### Crystals that contain titanium compared by mean nearest-neighbour distance and density of states near the Fermi level

The table lists mean nearest-neighbour distance and density of states near the Fermi level for 9 crystals that contain titanium. All values were calculated with r2SCAN in the unnamed plane-wave code.

| crystal | structure | mean nearest-neighbour distance (Å) | DOS within 0.2 eV of the Fermi level (states/eV per atom) |
|---|---|---|---|
| Ti3CrCN3 | Cm | 2.078 | 0.296 |
| TiWC2 | R-3m | 2.166 | 0.300 |
| TiWCN | P4/mmm | 2.139 | 0.450 |
| HfTiIr2Si4 | Pm | 2.415 | 0.493 |
| TiAl2NiCu4 | Pmmm | 2.566 | 0.556 |
| TiMoC | R3m | 2.103 | 0.680 |
| TiGe | R-3m | 2.741 | 0.837 |
| Ti3AlCu2 | P4/mmm | 2.699 | 0.991 |
| Ti5Ta | P-62m | 2.892 | 1.351 |

Ti5Ta has the highest density of states near the Fermi level in the table: 1.351 states/eV per atom. Ti3CrCN3 has the lowest: 0.296 states/eV per atom. Sorting by density of states near the Fermi level roughly sorts by mean nearest-neighbour distance too. The crystals with a higher density of states near the Fermi level mostly show a larger mean nearest-neighbour distance. The trend fails for TiMoC and TiWC2. By density of states near the Fermi level, TiMoC is ahead: 0.680 states/eV per atom against 0.300 states/eV per atom. By mean nearest-neighbour distance, the result is smaller for TiMoC: 2.103 Å against 2.166 Å. The 4 crystals that contain carbon have a mean density of states near the Fermi level of 0.431 states/eV per atom. The others average 0.846 states/eV per atom.